For 10 antimony-doped crystals, the following table gives the substitution energy, change in volume per atom and distance to the site's neighbours. These values come from calculations with r2SCAN, carried out in the unnamed code.

\begin{tabular}{lrrrrr}
\hline
crystal & crystal structure & defect & substitution energy (eV) & change in volume (\%) & mean distance to neighbours (Å) \\
\hline
SiC & P6\_3mc & Sb-doped, cell of 32 atoms & 5.188 & 3.014 & 2.06 \\
TaNbC2 & P-6m2 & Sb-doped, cell of 32 atoms & 5.727 & 1.103 & 2.19 \\
Nb2CN & R-3m & Sb-doped, cell of 28 atoms & 6.063 & 1.890 & 2.27 \\
NiSi2 & fluorite & Sb-doped, cell of 24 atoms & 2.020 & 4.464 & 2.46 \\
Cu3PSe4 & I-42m & Sb-doped, cell of 40 atoms & -0.076 & 2.108 & 2.57 \\
Fe & fcc & Sb-doped, cell of 27 atoms & 0.586 & 1.862 & 2.64 \\
Si4GeSn3 & P2 & Sb-doped, cell of 32 atoms & 0.430 & 0.027 & 2.71 \\
IrSn2 & fluorite & Sb-doped, cell of 24 atoms & 0.058 & 0.328 & 2.74 \\
GaCuHg2Se4 & I-42m & Sb-doped, cell of 32 atoms & 1.759 & 1.938 & 2.81 \\
Bi & R-3m & Sb-doped, cell of 32 atoms & 0.011 & -0.366 & 3.32 \\
\hline
\end{tabular}

The substitution energy ranges from -0.076 eV for Sb-doped Cu3PSe4 up to 6.063 eV for Sb-doped Nb2CN, so these two crystals mark the lowest and the highest substitution energy in the table. As a tendency, the crystals whose substitution energy is higher show a smaller distance to the site's neighbours, even if a few do not fit. A counterexample is provided by Sb-doped GaCuHg2Se4, whose substitution energy of 1.759 eV is higher than the -0.076 eV of Sb-doped Cu3PSe4, while its distance to the site's neighbours (2.81 Å) is nevertheless larger than the 2.57 Å of Sb-doped Cu3PSe4. Among the crystals in the table, 3 contain carbon. Their mean substitution energy is 5.659 eV, whereas the mean for the others is 0.684 eV. All defects are taken to be neutral, and the energies are given for atoms exchanged with the pure elements.